**Point defects in crystals that contain tin, with change in volume per atom and distance to the site's neighbours**

This table holds calculated change in volume per atom and distance to the site's neighbours for 15 point defects in crystals that contain tin. The method is LDA, and the program is GPAW.

```
crystal,crystal structure,defect,change in volume (%),mean distance to neighbours (Å)
SnO2,rutile,25% Ge,33.919,2.5291
Sn2SeS3,P3m1,16.7% I,5.878,3.0577
Ge11Sn5,P3m1,20% Bi,2.297,2.7434
Si7Sn,P-4m2,14.3% Ga,2.105,2.4262
Ge5SnN8,R-3m,"O-doped, cell of 28 atoms",1.620,2.0773
Si2GeSn,P-4m2,"Bi-doped, +2.4% biaxial strain in the (001) plane, cell of 32 atoms",1.063,2.6976
Mg2SnPCl3,P4/mmm,"Si-doped, cell of 28 atoms",0.622,2.6705
Sn2Se3S,P3m1,25% Bi,-0.209,2.8283
SnPbSe2,R-3m,"In-doped, cell of 28 atoms",-0.351,2.9726
Ge3Sn,P3m1,11.1% P,-1.547,2.4025
NaSn5,P-42_1m,10% Cd,-3.000,2.8550
AuSn,NiAs type,25% Pd,-3.988,2.7271
Sn4Te3Se,C2/m,25% Al,-6.245,2.8353
Sn,P6_3/mmc,25% As,-6.795,2.6915
Si4Ge5Sn,I-4,25% B,-8.252,2.0817
```

Between the change in volume per atom and the distance to the site's neighbours there is no clear pattern here. Split the table: 4 crystals contain selenium. Their mean distance to the site's neighbours is 2.9235 Å, against 2.5365 Å for the rest. The distance to the site's neighbours ranges from 2.0773 Å for O-doped Ge5SnN8 up to 3.0577 Å for Sn2SeS3 with 16.7% I.